**Band gaps in crystals that contain lead**

None of the numbers in this table were measured. They are the band gaps of 14 crystals that contain lead, computed with PBEsol in the unnamed plane-wave code. One column is different in kind: the mean atomic mass is simply worked out from the formula of each crystal.

```
crystal                    mean atomic mass (u)  band gap (eV)
PbTe (Pnma)                              167.40           0.00
PbO2 (Pnma)                               79.73           0.00
ZnPbO3 (R3c)                              64.12           0.00
PbGeO3 (cubic perovskite)                 65.57           0.00
PbO2 (fluorite)                           79.73           0.00
PbSe (rock salt)                         143.09           0.17
Ca2Pb (Fm-3m)                             95.79           0.62
PbSe (Cm)                                143.09           1.61
CsPbCl3 (R-3m)                            89.29           1.85
CsPbCl3 (Amm2)                            89.29           2.11
HfPbO3 (cubic perovskite)                 86.74           2.37
PbZrO3 (Pbam)                             69.28           2.68
CsPb2Br5 (I4/mcm)                        118.35           3.00
PbF2 (fluorite)                           81.73           4.31
```

Knowing the band gap of a crystal here tells us little about its mean atomic mass.